The table lists the distance to the site's neighbours, substitution energy and change in volume per atom of 9 zirconium-doped crystals. We calculate all values with PET-MAD-S 1.6 in UPET 0.3.1.

| crystal | crystal structure | defect | mean distance to neighbours (Å) | substitution energy (eV) | change in volume (%) |
|---|---|---|---|---|---|
| CaMg2 | P6_3/mmc | Zr-doped, cell of 36 atoms | 3.57 | 1.2 | -2.83 |
| YGe3 | Cmcm | Zr-doped, cell of 32 atoms | 2.97 | 0.5 | -1.55 |
| LuCu5 | I-4m2 | Zr-doped, −2% biaxial strain in the (001) plane, cell of 24 atoms | 2.85 | 0.2 | -0.72 |
| HfSiO4 | I4_1/amd | Zr-doped, cell of 36 atoms | 2.20 | 0.2 | 0.26 |
| NbAl10W | P312 | Zr-doped, cell of 48 atoms | 2.88 | 0.1 | 1.11 |
| Hf3NbN4 | Pm-3m | Zr-doped, cell of 32 atoms | 2.29 | -0.1 | 0.33 |
| Mo | bcc | Zr-doped, cell of 32 atoms | 2.81 | -0.2 | 0.73 |
| Ti3Se4 | P6_3/m | Zr-doped, cell of 28 atoms | 2.68 | -0.4 | 1.79 |
| YSc2In2N5 | R3m | Zr-doped, cell of 40 atoms | 2.26 | -0.5 | -0.62 |

With 1.2 eV, Zr-doped CaMg2 reaches the highest substitution energy of the set. Zr-doped YSc2In2N5 marks the other end with -0.5 eV. A larger change in volume per atom mostly goes with a lower substitution energy in this set. Zr-doped NbAl10W and Zr-doped YSc2In2N5 illustrate a departure: the change in volume per atom is 1.11 % for Zr-doped NbAl10W and -0.62 % for Zr-doped YSc2In2N5, but the substitution energy of Zr-doped NbAl10W (0.1 eV) is higher than that of Zr-doped YSc2In2N5 (-0.5 eV).

The defects carry no charge, and we compute their energies with the pure elements as the reservoir for exchanged atoms.